### A table of distance to the site's neighbours and change in volume per atom for point defects in crystals that contain silicon

The table lists the distance to the site's neighbours and change in volume per atom of 10 point defects in crystals that contain silicon, calculated with r2SCAN in the unnamed code.

| crystal | crystal structure | defect | mean distance to neighbours (Å) | change in volume (%) |
|---|---|---|---|---|
| Si3SnO8 | Immm | Al-doped, cell of 48 atoms | 1.8984 | 1.074 |
| WSi2 | P6_222 | 5.56% As | 2.6597 | 1.196 |
| Si5Ge7 | C2 | 6.67% Ga | 2.4095 | 0.392 |
| Nb5Si3 | P6_3/mcm | As-doped, cell of 32 atoms | 2.8281 | 0.269 |
| Ti2NiPtSi2 | Pmn2_1 | Pd-doped, cell of 24 atoms | 2.7037 | -0.076 |
| SiO2 | rutile | 12.5% Na | 2.0438 | 6.127 |
| Si3Ge2SnN8 | Pm | Al-doped, cell of 28 atoms | 1.8493 | 1.966 |
| Si9Ge5 | R3m | Al-doped, cell of 42 atoms | 2.4381 | 0.193 |
| NbSi3C4 | P3m1 | B-doped, cell of 32 atoms | 2.0719 | 0.570 |
| Si3Sn | P-4m2 | 10% In | 2.5584 | -0.027 |

Among these crystals, the distance to the site's neighbours is largest for As-doped Nb5Si3 (2.8281 Å) and smallest for Al-doped Si3Ge2SnN8 (1.8493 Å). Crystals with a larger distance to the site's neighbours tend to have a smaller change in volume per atom. The trend does not hold for WSi2 with 5.56% As relative to Si5Ge7 with 6.67% Ga. The distance to the site's neighbours is larger for WSi2 with 5.56% As (2.6597 Å) than for Si5Ge7 with 6.67% Ga (2.4095 Å), while the change in volume per atom is larger for WSi2 with 5.56% As (1.196 %) than for Si5Ge7 with 6.67% Ga (0.392 %). The distance to the site's neighbours is 2.0438 Å for SiO2 with 12.5% Na and 2.0719 Å for B-doped NbSi3C4, nearly equal, whereas the change in volume per atom is clearly different at 6.127 % and 0.570 % respectively.